### Surface energy and mean nearest-neighbour distance of films with (11-20) faces

The table below lists the surface energy and mean nearest-neighbour distance of 9 films with (11-20) faces, all calculated with PET-OMat-S in UPET 0.3.1.

```
crystal         crystal structure   film  surface energy (J/m²)  mean nearest-neighbour distance (Å)
AlAs(11-20)              wurtzite  8.1 Å                  0.630                                 2.44
ZrHf3(11-20)                P-6m2  6.4 Å                  1.805                                 3.04
Ni6Pt(11-20)                 R-3m  5.1 Å                  2.276                                 2.42
TiTaC2(11-20)                R-3m  9.4 Å                  3.298                                 2.13
Cd2SeS(11-20)                R-3m  5.9 Å                  0.580                                 2.73
Al2Cu(11-20)            CdI2 type  7.1 Å                  1.086                                 2.51
Ge2Sn3C(11-20)               P3m1  6.1 Å                  0.294                                 2.40
RuMoN2(11-20)            P6_3/mmc  5.7 Å                  1.625                                 2.04
Al2InN3(11-20)               P3m1  8.1 Å                  1.541                                 1.90
```

Looking at surface energy alone, TiTaC2(11-20) leads with 3.298 J/m², and Ge2Sn3C(11-20) trails with 0.294 J/m². In this table, surface energy and mean nearest-neighbour distance show no clear relation to each other.